## Poisson's ratio, formation energy, Young's modulus and bulk modulus for crystals that contain magnesium

Listed below are 8 crystals that contain magnesium. For each, the Poisson's ratio, formation energy, Young's modulus and bulk modulus were calculated with PBE, using VASP.

```
crystal    structure  Poisson's ratio  formation energy (eV/atom)  Young's modulus (GPa)  bulk modulus (GPa)
MgPb3          P-6m2             0.40                      -0.013                  22.36                  38
Li2MgAg       P4/mmm             0.30                      -0.171                  39.02                  33
Y2Mg3As4       P-43m             0.35                      -0.762                  42.00                  48
Mg2PI           P3m1             0.32                      -0.816                  48.89                  44
BaMg2P2        P-3m1             0.20                      -0.948                  91.10                  51
MgZn2CdO4       Amm2             0.37                      -1.593                  80.00                 104
MgGeO3           R-3             0.26                      -2.135                 237.74                 166
MgBe3O4        I-42m             0.27                      -2.638                 251.92                 179
```

The formation energy ranges from -2.638 eV/atom for MgBe3O4 to -0.013 eV/atom for MgPb3. The Young's modulus mostly falls as the formation energy rises. Crystals with a higher formation energy usually show a lower Young's modulus. Against the trend, the Young's modulus of BaMg2P2 is higher than that of MgZn2CdO4, at 91.10 GPa against 80.00 GPa. This holds although the formation energy of BaMg2P2 is higher, at -0.948 eV/atom against -1.593 eV/atom. The 3 crystals that contain oxygen have a mean formation energy of -2.122 eV/atom. The other crystals have a mean of -0.542 eV/atom.